# Results for crystals of three elements: maximum zone-centre phonon frequency without LO shift, mean nearest-neighbour distance and formation energy

For 12 crystals of three elements, the table gives the maximum zone-centre phonon frequency without LO shift, mean nearest-neighbour distance and formation energy calculated with SevenNet-l3i5 in SevenNet 0.13.0.

| crystal | structure | max. phonon at Γ, no LO shift (cm⁻¹) | mean nearest-neighbour distance (Å) | formation energy (eV/atom) |
|---|---|---|---|---|
| Cs2Pb3Bi | R-3m | 60 | 3.649 | −0.2172 |
| BaCaAs | I4/mmm | 216 | 3.088 | −0.7871 |
| HgPbTe2 | P3m1 | 120 | 2.964 | −0.2022 |
| RbIn6Ni4 | P-6m2 | 186 | 2.689 | −0.0113 |
| CrNiTe2 | Imm2 | 209 | 2.680 | −0.1416 |
| BiAsSe4 | I4_1/a | 205 | 2.542 | −0.0375 |
| HfTiSi4 | Amm2 | 398 | 2.541 | −0.5933 |
| Ca3Zr2O7 | I4/mmm | 732 | 2.168 | −3.0402 |
| CrMo3N4 | P-6m2 | 607 | 2.128 | −0.4087 |
| CaZn3O4 | P3m1 | 577 | 2.035 | −1.7283 |
| NbAlO4 | Cmmm | 769 | 1.955 | −2.6755 |
| SiC3O8 | C2 | 1232 | 1.392 | −1.2894 |

Crystals with a higher maximum zone-centre phonon frequency without LO shift mostly have a smaller mean nearest-neighbour distance. Compared with RbIn6Ni4, BaCaAs has the higher maximum zone-centre phonon frequency without LO shift (216 cm⁻¹ against 186 cm⁻¹), yet its mean nearest-neighbour distance, at 3.088 Å against 2.689 Å, is larger. Of all entries, Cs2Pb3Bi has the largest mean nearest-neighbour distance, at 3.649 Å, and SiC3O8 the smallest, at 1.392 Å.